# Lattice parameter b and bulk modulus of crystals of space group Pm that contain tellurium

The table below gives the lattice parameter b and bulk modulus of 7 crystals of space group Pm that contain tellurium. All values come from rVV10 calculations carried out in the unnamed code.

| crystal | b (Å) | bulk modulus (GPa) |
|---|---|---|
| BiSb3Te6 | 4.414 | 34.1 |
| Pb4TeSeS2 | 4.402 | 37.2 |
| Sn4TeSeS2 | 4.213 | 28.5 |
| Ge4Te3S | 4.179 | 33.4 |
| AsP3Te6 | 4.063 | 30.1 |
| Ga4TeSe3 | 3.935 | 28.9 |
| Ge4TeSeS2 | 3.917 | 27.5 |

The lattice parameter b and the bulk modulus largely move together: where the lattice parameter b is larger, the bulk modulus is usually higher too. One exception concerns Sn4TeSeS2 and AsP3Te6: Sn4TeSeS2 has the larger lattice parameter b, 4.213 Å compared with 4.063 Å, but its bulk modulus, 28.5 GPa, is lower than the 30.1 GPa of AsP3Te6. In the series Ge4TeSeS2 27.5 GPa, Sn4TeSeS2 28.5 GPa, Pb4TeSeS2 37.2 GPa, one element descends its group and the bulk modulus climbs with every substitution.

The calculations say nothing about whether all of these crystals can be made. Some of them are purely hypothetical.